The rows hold 8 point defects in crystals that contain germanium. Their maximum atomic spin moment and maximum gap near the Fermi level are calculated values, obtained with PBE+D3 in SIESTA. PBE was used for the relaxation that preceded these calculations.

| crystal | crystal structure | defect | max. spin moment of an atom (μB) | max. gap near the Fermi level (eV) |
|---|---|---|---|---|
| Mg2GeSnO6 | R3 | Mg vacancy (site 1 of 2), cell of 39 atoms | 0.332 | 2.7 |
| SiGeO4 | P2/c | Ge vacancy, cell of 23 atoms | 0.548 | 2.4 |
| Mg4SiGeO8 | P3m1 | 12.5% Ag | 0.445 | 2.2 |
| NaLiSi2Ge2N6 | Cm | 5.56% C | 0.724 | 2.2 |
| Si5GeN8 | Pm | C-doped, cell of 28 atoms | 0.552 | 2.1 |
| SiGeS4 | I-4 | B-doped, cell of 30 atoms | 0.153 | 2.1 |
| MgGe2O5 | Pc | N-doped, cell of 32 atoms | 0.808 | 0.9 |
| Ge2SiN4 | I-42d | Bi-doped, cell of 28 atoms | 0.179 | 0.6 |

In this table the maximum gap near the Fermi level neither rises nor falls with the maximum atomic spin moment in any clear way. The Mg vacancy in Mg2GeSnO6 has the largest maximum gap near the Fermi level in the table, 2.7 eV. Bi-doped Ge2SiN4 has the smallest maximum gap near the Fermi level, 0.6 eV.